**Crystals of three elements: formation energies**

We calculated the formation energies of 7 crystals of three elements with PBEsol in the unnamed plane-wave code, and the table summarizes the results. The mean atomic mass in the table is not a result of the calculations. It follows directly from the formula.

| crystal | structure | mean atomic mass (u) | formation energy (eV/atom) |
|---|---|---|---|
| BaZrO3 | cubic perovskite | 55 | -3.379 |
| PbZrO3 | Amm2 | 69 | -2.521 |
| Na2MoO4 | spinel | 29 | -2.083 |
| ZnWO4 | P2/c | 52 | -1.989 |
| CaMg2Bi2 | P-3m1 | 101 | -0.576 |
| PbSb2Te4 | R-3m | 137 | -0.184 |
| SnSb2Te4 | R-3m | 125 | -0.166 |

Crystals with a higher formation energy mostly have a higher mean atomic mass as well, though this is a tendency and not a strict rule. Compare Na2MoO4 with BaZrO3. Although Na2MoO4 has the higher formation energy (-2.083 eV/atom versus -3.379 eV/atom), its mean atomic mass of 29 u is lower than the 55 u of BaZrO3. Of all the crystals listed, SnSb2Te4 has the highest formation energy, at -0.166 eV/atom. The lowest value belongs to BaZrO3, at -3.379 eV/atom.